For 6 crystals of space group P3m1 that contain carbon we calculated the lattice parameter a and formation energy with PBEsol in VASP, and the results are gathered in the table below. Note on the columns: the mean atomic mass follows from the formula alone and does not depend on the calculations.

| crystal | a (Å) | formation energy (eV/atom) | mean atomic mass (u) |
|---|---|---|---|
| NbSiGe2Sn2C2 | 3.62 | 0.561 | 65.96 |
| Si3Sn3C2 | 3.11 | 0.224 | 58.05 |
| Zr2HfSiC4 | 3.43 | -0.149 | 54.63 |
| TaNb2MoC2 | 3.09 | -0.499 | 81.12 |
| Ti3Nb3Al2C4 | 3.08 | -0.762 | 43.69 |
| Ti3Nb3Si2C4 | 3.09 | -0.790 | 43.88 |

The lattice parameter a ranges from 3.08 Å for Ti3Nb3Al2C4 up to 3.62 Å for NbSiGe2Sn2C2. Crystals with a larger lattice parameter a mostly have a higher formation energy as well, although the trend is not strict. One exception to this is Zr2HfSiC4, which has a larger lattice parameter a than Si3Sn3C2 (3.43 Å against 3.11 Å), yet its formation energy of -0.149 eV/atom is lower than the 0.224 eV/atom of Si3Sn3C2. Si3Sn3C2 and TaNb2MoC2 match closely in lattice parameter a (3.11 Å versus 3.09 Å) but are well apart in formation energy, where Si3Sn3C2 has 0.224 eV/atom and TaNb2MoC2 has -0.499 eV/atom.